### Table of distance to the site's neighbours and change in volume per atom for point defects in crystals that contain arsenic

The values of distance to the site's neighbours and change in volume per atom in this table are calculated, not measured. They come from GFN1-xTB runs in tblite for 16 point defects in crystals that contain arsenic.

| crystal | crystal structure | defect | mean distance to neighbours (Å) | change in volume (%) |
|---|---|---|---|---|
| Ga4As3P | Amm2 | Se-doped, −1.5% biaxial strain in the (001) plane, cell of 32 atoms | 2.5563 | 1.5 |
| Al2GaAs2P | I-4m2 | 10% Se | 2.5479 | 2.7 |
| GaAlAs2 | R3m | Se-doped, cell of 28 atoms | 2.5681 | 2.4 |
| Al3BAs4 | Amm2 | Ge-doped, cell of 32 atoms | 2.6665 | 2.9 |
| Ga2InAs2P | P3m1 | Cd-doped, cell of 24 atoms | 2.6429 | 2.1 |
| Al2GaInAsP3 | Cm | Mg-doped, cell of 48 atoms | 2.4834 | 0.4 |
| InAs | wurtzite | S-doped, −2% biaxial strain in the (0001) plane, cell of 36 atoms | 2.5931 | 0.2 |
| AlGa4As5 | R3m | Zn-doped, cell of 30 atoms | 2.5554 | 0.2 |
| AlAs | zinc blende | Sn-doped, cell of 32 atoms | 2.5254 | 2.2 |
| Al3As2P | P3m1 | 16.7% Sn | 2.6680 | 3.2 |
| Ga4InAs5 | I-4 | 25% Be | 2.2801 | −7.4 |
| AlIn2AsP2 | I-4m2 | S-doped, cell of 30 atoms | 2.6076 | 0.8 |
| Al2GaAsP2 | I-4m2 | 25% Pb | 2.7843 | 6.4 |
| Al5InAs4P2 | Pmm2 | O-doped, cell of 24 atoms | 2.0608 | −3.5 |
| Al2AsP | P-4m2 | 10% S | 2.4032 | 1.5 |
| AlIn4As2P3 | R3m | 11.1% C | 2.2028 | −2.4 |

Of all entries, Al2GaAsP2 with 25% Pb shows the largest change in volume per atom (6.4 %). The smallest change in volume per atom belongs to Ga4InAs5 with 25% Be (−7.4 %). Crystals with a larger distance to the site's neighbours mostly have a larger change in volume per atom as well. The tendency has exceptions. S-doped InAs and Sn-doped AlAs do not fit the tendency. The distance to the site's neighbours is 2.5931 Å for S-doped InAs and 2.5254 Å for Sn-doped AlAs. The change in volume per atom is 0.2 % for S-doped InAs and 2.2 % for Sn-doped AlAs, so the change in volume per atom of S-doped InAs is smaller.